### Crystals of two elements and their calculated net spin moment per atom and volume per atom

We calculated the net spin moment per atom and volume per atom of 8 crystals of two elements with PBEsol, using the unnamed plane-wave code, and the results are collected in the following table.

| crystal | structure | net moment per atom (μB) | volume per atom (Å³) |
|---|---|---|---|
| FeTe | rock salt | 1.26 | 18.884 |
| CoRh | R-3m | 0.90 | 12.173 |
| ErGa3 | Cu3Au type | 0.62 | 18.047 |
| AlNi7 | I4/mmm | 0.32 | 10.619 |
| Mn2Ir7 | P-31m | 0.31 | 13.436 |
| V3Al | Pm-3n | 0.10 | 13.417 |
| MnF2 | rutile | 0.00 | 12.850 |
| VAg3 | P4/mmm | 0.00 | 15.922 |

The net spin moment per atom and the volume per atom appear to be unrelated in this table.